Worked example: volume per atom, band gap and electronic permittivity of crystals of three elements

The values in the table are not measured but calculated: volume per atom, band gap and electronic permittivity for 9 crystals of three elements, obtained with LDA+U in the unnamed code.

```
crystal	structure	volume per atom (Å³)	band gap (eV)	electronic relative permittivity
MgCdTe2	Pmc2_1	32.608	1.474	6.9
MgTiO3	cubic perovskite	10.806	1.600	5.8
SrTiO3	cubic perovskite	11.544	2.321	5.7
Sr2TiO4	I4/mmm	13.020	2.376	4.8
YAuO2	P6_3/mmc	15.702	2.505	5.8
YAgO2	P6_3/mmc	15.655	2.742	5.2
Sr2SnO4	Cmce	14.287	3.222	4.0
LiYO2	P6_3/mmc	14.384	3.428	3.5
YCuO2	P6_3/mmc	14.739	3.477	4.4
```

On the whole, the electronic permittivity decreases as the band gap increases. Not every pair follows this. Although YAuO2 has a larger band gap than SrTiO3 (2.505 eV against 2.321 eV), its electronic permittivity is higher (5.8 against 5.7). The electronic permittivity increases steadily down the group: YCuO2 4.4, YAgO2 5.2, YAuO2 5.8.